### Calculated maximum gap near the Fermi level and maximum atomic spin moment of point defects in crystals that contain oxygen

In this example we look at 10 point defects in crystals that contain oxygen. For each of them the table gives the maximum gap near the Fermi level and maximum atomic spin moment, all calculated with MS2 using GPAW 26.7.0. It is important to know that the atomic positions and cell shapes came from an earlier relaxation with PBE.

| crystal | crystal structure | defect | max. gap near the Fermi level (eV) | max. spin moment of an atom (μB) |
|---|---|---|---|---|
| SrCu2O2 | I4_1/amd | Cl-doped, cell of 30 atoms | 0.8 | 0.21 |
| BeO | wurtzite | 12.5% Li, +2.4% biaxial strain in the (0001) plane | 7.0 | 0.17 |
| Li2NiW2O8 | P-1 | O vacancy (next to 2 Li, 1 Ni and 1 W), cell of 25 atoms | 1.4 | 1.66 |
| HgSO4 | – | Ga-doped, sheet, cell of 24 atoms | 1.4 | 0.41 |
| ZnSnO3 | R32 | N-doped, cell of 40 atoms | 1.0 | 0.27 |
| Cd2Sn3O8 | C2/m | Cd-on-Sn antisite (site 2 of 2), cell of 26 atoms | 0.5 | 0.25 |
| TaAlPb2O6 | P4/mmm | O vacancy (next to 2 Ta), cell of 29 atoms | 1.0 | 0.00 |
| SiO2 | I-42d | Cu interstitial, +1% biaxial strain in the (001) plane, cell of 25 atoms | 1.4 | 0.25 |
| HfTiO4 | Pmma | 12.5% N | 1.2 | 0.29 |
| RbClO3 | R3m | 25% Sr | 4.3 | 0.08 |

Reading down the column, we find that the maximum gap near the Fermi level is largest for BeO with 12.5% Li, at 7.0 eV, and smallest for the Cd-on-Sn antisite in Cd2Sn3O8, at 0.5 eV. The maximum gap near the Fermi level and the maximum atomic spin moment do not seem to follow each other in any clear way for the crystals listed.